## Computed density of states near the Fermi level and defect formation energy: point defects in crystals that contain zirconium

In this example we computed the density of states near the Fermi level and defect formation energy of 9 point defects in crystals that contain zirconium. Every calculation used r2SCAN and was run in VASP.

```
crystal     crystal structure                                               defect  DOS within 0.4 eV of the Fermi level (states/eV per atom)  defect formation energy (eV)
ZrTi2C3                 P-3m1  C vacancy (next to 3 Ti and 3 Zr), cell of 23 atoms                                                       0.22                         1.334
Zr2CN                  P4/mmm                    N-on-C antisite, cell of 32 atoms                                                       0.25                        -1.726
ZrTa4C5                  R-3m            C vacancy (site 3 of 3), cell of 39 atoms                                                       0.29                         0.706
Zr2W2C3                   R3m                     C interstitial, cell of 29 atoms                                                       0.33                         0.310
ZrHfTi2N4               I-4m2                     N interstitial, cell of 33 atoms                                                       0.36                         2.753
Zr2InC               P6_3/mmc                         In vacancy, cell of 31 atoms                                                       0.37                         2.796
Zr2HfTiSi4                 Pm                         Ti vacancy, cell of 31 atoms                                                       0.38                         3.418
Zr3InN2              P6_3/mmc           Zr vacancy (3-fold site), cell of 35 atoms                                                       0.39                         2.506
ZrHfV4                  F-43m                         Hf vacancy, cell of 23 atoms                                                       1.36                         2.914
```

- Looking down the density of states near the Fermi level column, we found the largest value for the Hf vacancy in ZrHfV4 (1.36 states/eV per atom) and the smallest for the C vacancy in ZrTi2C3 (0.22 states/eV per atom).
- When we sorted the crystals by defect formation energy, the density of states near the Fermi level mostly rose along with it: where the defect formation energy was higher, the density of states near the Fermi level was usually higher too.
- The trend breaks for the C vacancy in ZrTi2C3 and the C interstitial in Zr2W2C3. Although the defect formation energy of the C vacancy in ZrTi2C3 is higher (1.334 eV, compared with 0.310 eV for the C interstitial in Zr2W2C3), the density of states near the Fermi level of the C vacancy in ZrTi2C3 is lower (0.22 states/eV per atom, compared with 0.33 states/eV per atom).
- We split the table into two groups. The 3 crystals that contain hafnium had a mean density of states near the Fermi level of 0.70 states/eV per atom, and the rest had a mean of 0.31 states/eV per atom.